For 20 crystals that contain magnesium, the bulk modulus and mean nearest-neighbour distance were calculated with PET-OMat-S in UPET 0.3.1 and are given in the table.

| crystal | structure | bulk modulus (GPa) | mean nearest-neighbour distance (Å) |
|---|---|---|---|
| YMg | CsCl type | 40 | 3.29 |
| CaMg2Bi2 | P-3m1 | 35 | 3.03 |
| MgPb2S3 | P-3m1 | 57 | 2.83 |
| MgTe | R3m | 32 | 2.82 |
| MgMnTe2 | R3m | 37 | 2.76 |
| Mg2Cd2Te3Se | C2 | 36 | 2.72 |
| Mg4TeSeS2 | Imma | 60 | 2.70 |
| Mg4ZnCdAs4 | P-4m2 | 58 | 2.67 |
| Mg6SbAsP2 | C2/m | 50 | 2.62 |
| MgFeSe2 | Cm | 49 | 2.50 |
| Mg2SeS | P3m1 | 49 | 2.50 |
| Mg2Zn2CdS5 | R3m | 58 | 2.41 |
| MgNiSe2 | Cm | 48 | 2.40 |
| MgCo6Si6 | P6/mmm | 184 | 2.36 |
| K2MgCrF6 | I4/mmm | 58 | 2.19 |
| MgWN2 | P6_3/mmc | 258 | 2.14 |
| MgMn3C | Pm-3m | 121 | 2.11 |
| MgMnF4 | Cmmm | 87 | 2.04 |
| MgMnPtO4 | Imma | 131 | 2.01 |
| MgZn3C4N8 | R-3m | 97 | 1.48 |

The values of mean nearest-neighbour distance span from 3.29 Å for YMg down to 1.48 Å for MgZn3C4N8. The mean nearest-neighbour distance tends to fall as the bulk modulus rises across the table. The tendency does not hold for Mg4TeSeS2 and MgNiSe2. Although Mg4TeSeS2 has a higher bulk modulus, 60 GPa against 48 GPa, its mean nearest-neighbour distance of 2.70 Å is larger than the 2.40 Å of MgNiSe2. The calculations say nothing about whether each crystal can actually be made. Several of them are hypothetical.